Values of density of states near the Fermi level and Fermi velocity for 10 crystals of two elements are given below. They were calculated with SIESTA 5.4.2 at the vdW-DF-cx level. All structures had first been relaxed using PBEsol. Mean atomic masses are given from the formula and are not calculation results.

| crystal | DOS within 0.2 eV of the Fermi level (states/eV per atom) | mean atomic mass (u) | mean Fermi velocity (×10⁵ m/s) |
|---|---|---|---|
| InGe (NiAs type) | 0.5 | 94 | 10.03 |
| CuAg (P3m1) | 0.3 | 86 | 11.64 |
| VIr (P4/mmm) | 1.1 | 122 | 4.58 |
| AgPt (P3m1) | 0.7 | 151 | 5.10 |
| LaGe2 (I4/mmm) | 0.5 | 95 | 6.25 |
| CoAg (P3m1) | 0.6 | 83 | 4.62 |
| Al3Ag (I4/mmm) | 0.3 | 47 | 13.44 |
| FePt (CsCl type) | 1.4 | 125 | 3.05 |
| Hf3Zn (Pmm2) | 0.9 | 150 | 2.20 |
| NiPt (CsCl type) | 1.6 | 127 | 3.02 |

The highest Fermi velocity is found for Al3Ag, with 13.44 ×10⁵ m/s. The lowest is found for Hf3Zn, with 2.20 ×10⁵ m/s. A higher Fermi velocity tends to go with a lower density of states near the Fermi level. This is a tendency, not a strict rule. An exception: FePt has a higher Fermi velocity than Hf3Zn (3.05 ×10⁵ m/s against 2.20 ×10⁵ m/s), yet its density of states near the Fermi level of 1.4 states/eV per atom is higher than the 0.9 states/eV per atom of Hf3Zn. The 4 crystals that contain silver have a mean Fermi velocity of 8.70 ×10⁵ m/s. The others have a mean of 4.85 ×10⁵ m/s.